For this screening we calculated the maximum atomic spin moments of 8 crystals of space group Pm using PBEsol as implemented in CP2K 2026.2, and the results are collected in the table. Before these calculations, all structures had been relaxed with PBE. The mean atomic mass listed for each crystal is fixed by its formula and is not an outcome of the calculations.

| crystal | max. spin moment of an atom (μB) | mean atomic mass (u) |
|---|---|---|
| MnFe4Co3Pt2 | 3.550 | 84.5 |
| Hf2Ti2VSi3 | 0.576 | 73.5 |
| MgMnTeO | 4.318 | 55.7 |
| MnCoBiSb3 | 3.025 | 114.7 |
| MnCoBi3Sb | 3.522 | 143.8 |
| MnCoBi2Sb2 | 3.269 | 129.2 |
| FeCo3Ni2P4 | 0.764 | 47.4 |
| CoPtRu2Si4 | 0.425 | 71.1 |

Sorting by mean atomic mass leaves the maximum atomic spin moment without a clear pattern. The largest maximum atomic spin moment belongs to MgMnTeO and the smallest maximum atomic spin moment to CoPtRu2Si4, with 4.318 μB and 0.425 μB respectively.